**Density and lattice parameter a across crystals of the WC type that contain platinum**

UPET calculations with PET-OMat-S give the density and lattice parameter a of the 7 crystals of the WC type that contain platinum listed here. Mean atomic masses are taken from the formulas rather than computed.

```
crystal  density (g/cm³)  a (Å)  mean atomic mass (u)
PtTe              11.780  3.960                161.34
FePt              14.854  2.728                125.46
AgPt              15.306  2.814                151.48
CuPt              15.390  2.727                129.31
CoPt              15.541  2.713                127.01
AuPt              19.472  2.840                196.03
PtIr              21.271  2.766                193.65
```

Crystals with a larger lattice parameter a mostly have a higher mean atomic mass as well. An exception is PtTe: its lattice parameter a is larger than that of AuPt (3.960 Å against 2.840 Å), yet its mean atomic mass is lower (161.34 u against 196.03 u). PtTe has the largest lattice parameter a (3.960 Å), CoPt the smallest (2.713 Å).